### Table of elastic constant C13 and Young's modulus for crystals of three elements

Using UPET at the PET-OMAD-S level, we calculated the elastic constant C13 and Young's modulus of 13 crystals of three elements. The results are tabulated below.

| crystal | C13 (GPa) | Young's modulus (GPa) |
|---|---|---|
| TiMo2N (P4/nmm) | 186 | 294.34 |
| TiAl2Ru3 (P4/mmm) | 136 | 260.14 |
| Ta2NbRu3 (P4/mmm) | 209 | 180.97 |
| Ga3In5N8 (P-4) | 123 | 165.90 |
| Ge4PbC3 (P3m1) | 46 | 141.89 |
| Mg2HgO3 (I4/mmm) | 109 | 130.97 |
| Co2PF (R-3m) | 126 | 100.81 |
| SrAgP (P6_3/mmc) | 28 | 96.52 |
| CuSbS2 (R-3m) | 71 | 60.70 |
| GaIn2S3 (P-3m1) | 42 | 54.02 |
| KZnSb (P6_3/mmc) | 7 | 47.63 |
| Cd2PI (P3m1) | 11 | 31.74 |
| AgAuI2 (P3m1) | 34 | 16.58 |

In terms of Young's modulus, the extremes are TiMo2N (294.34 GPa) and AgAuI2 (16.58 GPa). There is a broad tendency for a higher elastic constant C13 to go with a higher Young's modulus.

Co2PF and Ge4PbC3 go against this tendency. Co2PF has the higher elastic constant C13 (126 GPa against 46 GPa), yet its Young's modulus is lower (100.81 GPa against 141.89 GPa). Another such case is GaIn2S3. Its elastic constant C13 is higher than that of SrAgP (42 GPa and 28 GPa respectively), yet its Young's modulus is lower (54.02 GPa as opposed to 96.52 GPa).